This table brings together 15 crystals that contain carbon and reports their net spin moments per atom, which we compute with PBE in SIESTA 5.4.2. Unlike the other columns, the mean atomic mass needs no calculation, since the formula fixes it.

| crystal | structure | net moment per atom (μB) | mean atomic mass (u) |
|---|---|---|---|
| ZrCrCN | Cm | 0.000 | 42 |
| HfCrCN | Cm | 0.000 | 64 |
| TiSiSnC | P3m1 | 0.050 | 52 |
| Ta2Cr3CN4 | P3m1 | 0.063 | 59 |
| TiW3CN3 | P3m1 | 0.067 | 82 |
| VSi5C6 | P3m1 | 0.069 | 22 |
| Ti3V5C4 | P3m1 | 0.115 | 37 |
| Ti4WMo3C4N4 | P3m1 | 0.162 | 48 |
| Ti6CrGeC4 | P-6m2 | 0.180 | 38 |
| ZrTi6CrC4 | P-6m2 | 0.203 | 40 |
| Ta5Cr3Al2C6 | P3m1 | 0.330 | 74 |
| V3C2F | P-4m2 | 0.341 | 33 |
| Cr3Ga2Fe3C2 | P-4m2 | 0.766 | 49 |
| Mn3Ga2Fe3C2 | P-4m2 | 0.887 | 50 |
| Cd2Fe6CN | P4/mmm | 1.279 | 59 |

The net spin moment per atom and the mean atomic mass show no clear relation in this table. Averaged over the 3 crystals that contain iron, the net spin moment per atom comes to 0.977 μB, compared with 0.132 μB for the rest.